**Crystals of space group P3m1: calculated formation energy, elastic constant C13, Debye temperature and maximum zone-centre phonon frequency without LO shift**

Calculated values of formation energy, elastic constant C13, Debye temperature and maximum zone-centre phonon frequency without LO shift are reported here for 18 crystals of space group P3m1. They were obtained with MACE 0.3.16 at the MACE-MPA-0 level.

```
crystal,formation energy (eV/atom),C13 (GPa),elastic Debye temperature (K),"max. phonon at Γ, no LO shift (cm⁻¹)"
CoNiPt,0.004,127,386.1,248
Ge7Pb,0.103,36,252.6,259
Al2CuAg,-0.019,67,289.1,285
ZnHgSe2,-0.436,31,176.5,187
CoNiRuSi6,-0.390,142,358.5,358
GePb3C2,1.095,46,162.4,418
CoIrRu2,0.039,171,483.7,238
Si7Sn5,0.145,39,283.7,393
ScAlInN3,-0.907,102,649.7,615
Zn8TeSe3S4,-0.710,34,277.4,311
SrHfCO,-1.513,77,235.2,458
Co3Ni4Si4,-0.437,110,446.1,401
Fe2CoPd,0.099,103,313.4,222
CaZn2AsP,-0.682,33,321.4,250
AlB2Sb2As,0.148,53,346.9,458
Ga2InBSb4,0.123,33,222.3,460
Co3Ni2Ru,0.088,106,474.9,256
Fe2CoNi,0.050,92,360.7,231
```

As a rule, though not in every case, the elastic constant C13 is higher for crystals whose Debye temperature is higher. A comparison of CaZn2AsP and SrHfCO runs against this tendency. CaZn2AsP has the higher Debye temperature of the two (321.4 K against 235.2 K), while its elastic constant C13 (33 GPa) is lower than that of SrHfCO (77 GPa). Across the table, the elastic constant C13 is highest for CoIrRu2 (171 GPa) and lowest for ZnHgSe2 (31 GPa).